# Crystals that contain sulfur: density of states near the Fermi level, maximum atomic spin moment and degree of spin polarisation near the Fermi level

The table contains 10 crystals that contain sulfur together with their density of states near the Fermi level, maximum atomic spin moment and degree of spin polarisation near the Fermi level, which were calculated with LDA in SIESTA. All crystals had first been relaxed with PBE+D3(BJ), and these structures were then used for the calculations.

| crystal | structure | DOS within 0.2 eV of the Fermi level (states/eV per atom) | max. spin moment of an atom (μB) | degree of spin polarisation (%) |
|---|---|---|---|---|
| ReMoSe2S2 | P-6m2 | 0.526 | 0.233 | 3 |
| ReMo2SeS5 | P3m1 | 0.406 | 0.317 | 10 |
| VMoTeS3 | P3m1 | 0.493 | 0.443 | 29 |
| VWTeS3 | P3m1 | 0.493 | 0.455 | 29 |
| NbVS4 | P-6m2 | 0.810 | 0.514 | 12 |
| HfVS4 | P-6m2 | 0.413 | 0.645 | 49 |
| VMoTe2S2 | P3m1 | 0.368 | 0.654 | 46 |
| Hf2VS6 | C2/m | 0.490 | 0.909 | 84 |
| HfVS4 | P2/m | 0.535 | 0.926 | 69 |
| HfVSe3S | P3m1 | 0.354 | 1.131 | 58 |

HfVSe3S had the largest maximum atomic spin moment of all the crystals, 1.131 μB, whereas the maximum atomic spin moment of ReMoSe2S2 was the smallest, 0.233 μB. When the crystals were compared, those with a higher degree of spin polarisation near the Fermi level mostly also had a larger maximum atomic spin moment.

Hf2VS6 and HfVSe3S went against this. With 84 %, Hf2VS6 had a higher degree of spin polarisation near the Fermi level than HfVSe3S, which had 58 %. Even so, the maximum atomic spin moment of Hf2VS6, 0.909 μB, was smaller than that of HfVSe3S, 1.131 μB. For the 4 crystals that contain hafnium, the mean maximum atomic spin moment came to 0.903 μB, compared with 0.436 μB for all the others.